## Films that contain zirconium: surface energy and mean nearest-neighbour distance

Calculated data: surface energy and mean nearest-neighbour distance of 12 films that contain zirconium. Method: MACE-MPA-0+D3(BJ). Program: MACE.

| crystal | crystal structure | film | surface energy (J/m²) | mean nearest-neighbour distance (Å) |
|---|---|---|---|---|
| BaZrO3(100) | I4/mcm | 6.0 Å | 1.18 | 2.14 |
| ZrSiO4(001) | I4_1/a | 5.2 Å | 1.18 | 1.74 |
| ZrSnO4(001) | I4_1/amd | 3.4 Å | 1.60 | 1.84 |
| ZrZnO3(11-20) | R3c | 7.9 Å | 1.32 | 1.99 |
| ZrPtSi(001) | Pnma | 3.8 Å | 2.71 | 2.55 |
| ZrO2(100) | P4_2/nmc | 10.8 Å | 1.26 | 2.06 |
| ZrHfSe4(100) | I-4m2 | 10.5 Å | 0.41 | 2.55 |
| ZrPdSn(110) | half-Heusler | 11.2 Å | 1.88 | 2.71 |
| ZrTiPb2O6(010) | Amm2 | 4.0 Å | 1.20 | 2.00 |
| ZrSnS4(110) | Imma | 7.6 Å | 0.60 | 2.50 |
| Sr2ZrTiO6(100) | I4/m | 8.5 Å | 1.31 | 2.06 |
| ZrHfO4(010) | Pmmn | 7.1 Å | 1.29 | 2.03 |

Mean nearest-neighbour distance ranges from 1.74 Å for ZrSiO4(001) to 2.71 Å for ZrPdSn(110). Mean nearest-neighbour distance says little about surface energy in this set. No clear pattern shows.